### Table of change in volume per atom, distance to the site's neighbours and substitution energy for lanthanum-doped crystals

For 12 lanthanum-doped crystals, the change in volume per atom, distance to the site's neighbours and substitution energy were calculated with PBE in Quantum ESPRESSO and collected in the table below.

| crystal | crystal structure | defect | change in volume (%) | mean distance to neighbours (Å) | substitution energy (eV) |
|---|---|---|---|---|---|
| ZrHf2TiO8 | I-42m | La-doped, cell of 48 atoms | 3.1 | 2.44 | 2.7 |
| YB2 | P6/mmm | La-doped, cell of 24 atoms | 2.2 | 2.79 | 1.6 |
| Y2O3 | Ia-3 | La-doped, cell of 40 atoms | 1.3 | 2.41 | 0.6 |
| BaSnS2 | P2_1/c | La-doped, cell of 32 atoms | -1.8 | 2.98 | 0.6 |
| Y3ScO6 | R3 | La-doped, cell of 30 atoms | 1.3 | 2.44 | 0.4 |
| CaIn2 | P6_3/mmc | La-doped, cell of 36 atoms | 0.4 | 3.56 | -0.2 |
| SrGe2 | CdI2 type | La-doped, cell of 27 atoms | -1.0 | 3.16 | -0.2 |
| Ba5Al5Pb | P-6m2 | La-doped, cell of 33 atoms | -1.9 | 3.40 | -0.2 |
| Ba2TiNbO6 | P4/mmm | La-doped, cell of 30 atoms | -0.6 | 2.83 | -0.4 |
| Sr3Ti2O7 | I4/mmm | La-doped, cell of 24 atoms | 0.2 | 2.76 | -0.6 |
| SrTiO3 | P4/mmm | La-doped, +1% biaxial strain in the (001) plane, cell of 30 atoms | -0.1 | 2.76 | -1.0 |
| ZnCdO2 | P3m1 | La-doped, cell of 36 atoms | 2.0 | 2.28 | -4.8 |

Of the crystals listed, La-doped ZrHf2TiO8 had the largest change in volume per atom, 3.1 %, and La-doped Ba5Al5Pb had the smallest change in volume per atom, -1.9 %. A larger distance to the site's neighbours mostly went together with a smaller change in volume per atom. Compared with La-doped BaSnS2, La-doped CaIn2 had a larger distance to the site's neighbours, 3.56 Å against 2.98 Å, but a larger change in volume per atom, 0.4 % against -1.8 %, contrary to the tendency. A mean change in volume per atom of -1.4 % was found for the 3 crystals that contain barium, compared with 1.0 % for the remainder. The distance to the site's neighbours was almost equal for La-doped YB2 (2.79 Å) and La-doped Ba2TiNbO6 (2.83 Å), whereas the change in volume per atom was distinctly different (2.2 % and -0.6 %).

The defects were taken as neutral, and their energies were given for atoms exchanged with the pure elements.